Calculated with PET-MAD-S 1.6 in UPET, the estimated Vickers hardness and Poisson's ratio of 10 crystals that contain indium are collected in the table below.

```
crystal	structure	estimated Vickers hardness (GPa)	Poisson's ratio
AlGaIn4N6	P3m1	10.19	0.309
Al2GaIn2P5	Cm	5.99	0.269
GaIn2As3	P3m1	4.34	0.285
In6AsP5	C222	4.33	0.302
AlGa2InSb3P	P1	4.18	0.271
In3SbAsN	Cm	3.90	0.318
Ga2InSb3	Imm2	3.86	0.262
In4As3P	Amm2	3.77	0.311
Ga4In4Sb7As	Pm	3.68	0.275
AlGaInSb3	P3m1	3.67	0.277
```

Across the table, the Poisson's ratio says little about the estimated Vickers hardness. The highest Poisson's ratio in the table belongs to In3SbAsN, at 0.318, and the lowest to Ga2InSb3, at 0.262.